## Computed formation energies in crystals that contain niobium

For 9 crystals that contain niobium, the formation energies were calculated with PBEsol, using GPAW 26.7.0. The values are collected below. Mean atomic masses are given for comparison. They follow from the formula and are not an output of the calculations.

```
crystal           structure  formation energy (eV/atom)  mean atomic mass (u)
HfNb2                 P-3m1                        0.08                 121.4
NbRe2WP4               Pmm2                       -0.52                  96.6
NbWCN                P4/mmm                       -0.37                  75.7
Nb3GeN                 Cmcm                       -0.88                  73.1
Ta8Nb2Si5              C2/m                       -0.03                 118.3
NbReP2                 Pmm2                       -0.69                  85.3
NbO2               fluorite                       -2.44                  41.6
NbSnO3     cubic perovskite                       -1.98                  51.9
TaNb4C5                Amm2                       -0.23                  61.3
```

Sorting by mean atomic mass roughly sorts by formation energy as well, in the same direction. One case against the tendency: NbReP2 has a mean atomic mass of 85.3 u and TaNb4C5 one of 61.3 u, but the formation energy of NbReP2 (-0.69 eV/atom) is lower than that of TaNb4C5 (-0.23 eV/atom). The formation energy is highest for HfNb2 (0.08 eV/atom) and lowest for NbO2 (-2.44 eV/atom).